We calculated the formation energy, density and volume per atom of 10 crystals of three elements with PBEsol, using VASP, and the results are collected in the following table. The values of the mean atomic mass derive from the formula of each crystal, not from the calculations.

| crystal | structure | mean atomic mass (u) | formation energy (eV/atom) | density (g/cm³) | volume per atom (Å³) |
|---|---|---|---|---|---|
| Pb8Te7Se | Fmm2 | 164.36 | -0.35 | 8.214 | 33.225 |
| Hg3Te2Se | C222 | 155.99 | -0.16 | 7.927 | 32.678 |
| GaIn2As3 | Cm | 87.35 | -0.22 | 5.512 | 26.314 |
| Sr3GeSe | P3m1 | 82.89 | -0.87 | 4.097 | 33.597 |
| La3ScP4 | Pm-3m | 73.20 | -1.43 | 4.895 | 24.829 |
| LaYN2 | P4/mmm | 63.96 | -1.57 | 6.533 | 16.256 |
| RbIO3 | R3m | 52.07 | -1.12 | 4.842 | 17.860 |
| Al2GaCo2 | P3m1 | 48.31 | -0.42 | 6.056 | 13.246 |
| FeAsO4 | Cmcm | 32.46 | -1.20 | 4.634 | 11.631 |
| Sc5AlN6 | P4/mmm | 27.98 | -1.91 | 4.306 | 10.791 |

In general, a higher formation energy is accompanied by a higher mean atomic mass. Not all crystals follow this pattern. The formation energy is higher for Al2GaCo2 (-0.42 eV/atom) than for La3ScP4 (-1.43 eV/atom), whereas the mean atomic mass of Al2GaCo2 (48.31 u) is lower than that of La3ScP4 (73.20 u). The formation energy is highest for Hg3Te2Se (-0.16 eV/atom) and lowest for Sc5AlN6 (-1.91 eV/atom).